**Computed volume per atom, density and formation energy for a set of crystals of space group Amm2 that contain rhodium**

The table below lists the volume per atom, density and formation energy of 8 crystals of space group Amm2 that contain rhodium, calculated with PBEsol in VASP. The column for mean atomic mass is derived from the chemical formulae rather than from the calculations.

\begin{tabular}{lrrrr}
\hline
crystal & mean atomic mass (u) & volume per atom (Å³) & density (g/cm³) & formation energy (eV/atom) \\
\hline
La3Rh3SnSb2 & 120.85 & 22.21 & 9.035 & -0.97 \\
La3Rh3Sn2Sb & 120.52 & 22.22 & 9.005 & -0.94 \\
RhMo7 & 96.82 & 15.27 & 10.525 & 0.23 \\
V3Rh5 & 83.42 & 13.22 & 10.482 & -0.38 \\
Ba2Sr2RhIrO8 & 62.36 & 14.36 & 7.211 & -2.03 \\
TiAl3CoNiRh2 & 56.53 & 12.78 & 7.343 & -0.79 \\
Al7Co4CuRh2 & 49.57 & 12.08 & 6.812 & -0.68 \\
Al5Rh & 39.64 & 15.02 & 4.383 & -0.29 \\
\hline
\end{tabular}

The volume per atom ranges from 12.08 Å³ for Al7Co4CuRh2 to 22.22 Å³ for La3Rh3Sn2Sb. A positive relation between mean atomic mass and volume per atom is apparent. Crystals whose mean atomic mass is higher generally have a larger volume per atom, though not in every case. V3Rh5 and Al5Rh go against this tendency. V3Rh5 has the higher mean atomic mass of the two (83.42 u against 39.64 u). Yet its volume per atom is smaller: 13.22 Å³ against 15.02 Å³.